# Computed effective electron mass and band gap of crystals of four elements

Below you will find effective electron mass and band gap of 16 crystals of four elements. The numbers come from PBE+U calculations run in SIESTA 5.4.2. All structures used here come from an earlier relaxation with PBE. The mean atomic mass in the table is not a calculated result. It follows directly from the formula.

```
crystal     structure  electron mass (mₑ)  band gap (eV)  mean atomic mass (u)
SiGeN2O          P2_1                 0.5            3.7                    29
TiZn2GeO6          R3                 0.4            3.0                    35
Mg2HfTiO6        P4mm                 0.5            2.9                    37
KLaTi2O6         Amm2                 1.1            2.5                    37
ZrTi2Pb3O9         Pm                 0.3            2.5                    64
La2TiPbO6         R-3                 2.8            2.3                    63
Sr2CaTi2O7       I4mm                 0.7            2.3                    35
BaSrTi2O6        P4mm                 0.7            2.2                    42
HfSnPb2O6        Pmm2                 0.4            2.0                    81
VCdAgO4          Pnma                 0.9            1.9                    48
Zn2GeSnO6          R3                 0.2            1.7                    42
HfTi2VO8           Cm                 2.5            1.6                    38
Li2NbVO6          R-3                 0.6            1.5                    25
Li2NbBiO6         R-3                 0.8            1.2                    41
Ti2SnPb3O9       P4mm                 0.5            1.1                    65
SrSn2PbO6      P4/mmm                 0.2            0.7                    63
```

We could not find any clear link between effective electron mass and mean atomic mass in these results.